Elastic constant C13 and maximum zone-centre phonon frequency without LO shift in a set of crystals of space group P6/mmm

This table collects PBEsol results for the elastic constant C13 and maximum zone-centre phonon frequency without LO shift of 9 crystals of space group P6/mmm. I performed the calculations with SIESTA.

\begin{tabular}{lrr}
\hline
crystal & C13 (GPa) & max. phonon at Γ, no LO shift (cm⁻¹) \\
\hline
WB2 & 279.8 & 865.1 \\
CdCu5 & 85.2 & 351.4 \\
WO3 & 30.1 & 981.6 \\
Pb2Bi & 29.4 & 87.3 \\
LaH2Cl & 4.5 & 1153.0 \\
YH2Cl & 3.4 & 1339.0 \\
ScH2Cl & 1.8 & 1354.6 \\
LuH2Cl & -0.9 & 1429.5 \\
LiHgC12 & -1.1 & 1457.8 \\
\hline
\end{tabular}

In terms of maximum zone-centre phonon frequency without LO shift, LiHgC12 (1457.8 cm⁻¹) and Pb2Bi (87.3 cm⁻¹) mark the two ends of the set. In general, the maximum zone-centre phonon frequency without LO shift is lower where the elastic constant C13 is higher, although the trend is not strict. An exception: WB2 has a higher elastic constant C13 than Pb2Bi (279.8 GPa against 29.4 GPa), yet its maximum zone-centre phonon frequency without LO shift of 865.1 cm⁻¹ is higher than the 87.3 cm⁻¹ of Pb2Bi. Averaged over the 4 crystals that contain chlorine, the maximum zone-centre phonon frequency without LO shift is 1319.0 cm⁻¹. The remaining crystals average 748.6 cm⁻¹. The series ScH2Cl 1354.6 cm⁻¹, YH2Cl 1339.0 cm⁻¹, LaH2Cl 1153.0 cm⁻¹ shows a steady decline in maximum zone-centre phonon frequency without LO shift from one member to the next.